**Density and mean nearest-neighbour distance across a set of elemental crystals**

For 13 elemental crystals, we calculated the density and mean nearest-neighbour distance with MEAM, running LAMMPS 22 Jul 2025. Here is what came out.

```
crystal  structure  density (g/cm³)  mean nearest-neighbour distance (Å)
Pt             fcc             21.6                               2.7700
Ir             bcc             21.4                               2.6863
Rh             fcc             12.5                               2.6870
Rh        P6_3/mmc             12.5                               2.6843
Rh            R-3m             12.4                               2.6835
Cu          I4/mmm              9.0                               2.4825
Co           I-43m              8.8                               2.3218
Nb             bcc              8.6                               2.8600
Cr             bcc              7.2                               2.4950
Zr            Ibam              6.5                               2.9912
Ti          P6/mmm              4.5                               2.7374
Al             fcc              2.7                               2.8600
Si          I4/mmm              2.2                               2.3057
```

The density is highest for Pt and lowest for Si, with values of 21.6 g/cm³ and 2.2 g/cm³. As far as this table goes, the density and the mean nearest-neighbour distance look unrelated.